### Crystals of space group R3m: computed density, volume per atom and band gap

Below are the density, volume per atom and band gap of 9 crystals of space group R3m. These were computed, not measured. We used PBEsol as run in the unnamed plane-wave code. The mean atomic mass came from the formula alone, not from the calculations.

\begin{tabular}{lrrrr}
\hline
crystal & mean atomic mass (u) & density (g/cm³) & volume per atom (Å³) & band gap (eV) \\
\hline
Ta4C3 & 108.55 & 14.88 & 12.1 & 0.0 \\
HfO2 & 70.16 & 10.74 & 10.9 & 4.3 \\
WS2 & 82.65 & 7.53 & 18.2 & 1.1 \\
AlCo & 42.96 & 6.34 & 11.2 & 0.0 \\
CdSe & 95.69 & 5.65 & 28.1 & 0.5 \\
Ga2PN & 46.11 & 4.92 & 15.6 & 0.0 \\
CsGeCl3 & 62.38 & 3.47 & 29.9 & 1.3 \\
SiC & 20.05 & 3.22 & 10.3 & 1.2 \\
Al & 26.98 & 2.76 & 16.2 & 0.0 \\
\hline
\end{tabular}

Knowing the band gap did not help to predict the mean atomic mass here. The two were not clearly related.

PBEsol tends to give band gaps that are smaller than measured.